Band gap, ionisation energy and electron affinity for a set of films with (110) faces that contain nitrogen

Below are the calculated band gap, ionisation energy and electron affinity of 7 films with (110) faces that contain nitrogen. All values were obtained with r2SCAN in VASP. The geometries used here had been relaxed with PBE.

<table>
<tr><th>crystal</th><th>crystal structure</th><th>film</th><th>band gap (eV)</th><th>ionisation energy (eV)</th><th>electron affinity (eV)</th></tr>
<tr><td>Ge6As2N4O3(110)</td><td>–</td><td>9 Å, As at the surface</td><td>0.53</td><td>5.64</td><td>5.1</td></tr>
<tr><td>Ge6Sb2N4O3(110)</td><td>–</td><td>9 Å, Sb at the surface</td><td>0.52</td><td>5.04</td><td>4.5</td></tr>
<tr><td>ScAlN2(110)</td><td>P4/mmm</td><td>8.7 Å</td><td>1.85</td><td>3.79</td><td>1.9</td></tr>
<tr><td>MgSiN2(110)</td><td>I-42d</td><td>6.5 Å</td><td>2.77</td><td>5.43</td><td>2.7</td></tr>
<tr><td>FeN(110)</td><td>zinc blende</td><td>6.0 Å</td><td>0.23</td><td>5.28</td><td>5.1</td></tr>
<tr><td>ScB2N3(110)</td><td>C2/m</td><td>7.6 Å</td><td>2.53</td><td>5.11</td><td>2.6</td></tr>
<tr><td>YSc2In2N5(110)</td><td>C2/m</td><td>9.4 Å</td><td>0.93</td><td>4.10</td><td>3.2</td></tr>
</table>

The largest band gap in the table belongs to MgSiN2(110), at 2.77 eV. The smallest band gap belongs to FeN(110), at 0.23 eV. As a rule, though with exceptions, the crystals with a larger band gap have a smaller electron affinity. The tendency does not hold for MgSiN2(110) and ScAlN2(110). The band gap of MgSiN2(110) is larger, 2.77 eV against 1.85 eV, but its electron affinity, 2.7 eV, is larger than that of ScAlN2(110), 1.9 eV.